The table below lists the density of states near the Fermi level and work function of 8 films with (10-11) faces, as calculated with PBEsol in SIESTA. These calculations start from structures relaxed in a preceding step with r2SCAN.

| crystal | crystal structure | film | DOS within 0.2 eV of the Fermi level (states/eV per atom) | work function (eV) |
|---|---|---|---|---|
| NbB2(10-11) | P6/mmm | 8.3 Å | 0.255 | 4.261 |
| AlAg4(10-11) | R-3m | 5.0 Å | 0.310 | 4.305 |
| Mo2O3(10-11) | R-3c | 9.7 Å | 0.362 | 3.929 |
| AlGa8Ni6(10-11) | R-3 | 11.1 Å | 0.432 | 4.442 |
| LaAu2(10-11) | P6/mmm | 5.4 Å | 0.605 | 3.069 |
| Ta6V7(10-11) | R-3m | 12.8 Å | 1.150 | 3.648 |
| Ag2Pd7(10-11) | P-31m | 10.6 Å | 1.534 | 4.779 |
| Ti(10-11) | hcp | 11.0 Å | 1.685 | 3.359 |

Of the crystals in the table, Ag2Pd7(10-11) has the largest work function, at 4.779 eV, and LaAu2(10-11) the smallest work function, at 3.069 eV. The values for work function and density of states near the Fermi level appear unrelated in this table.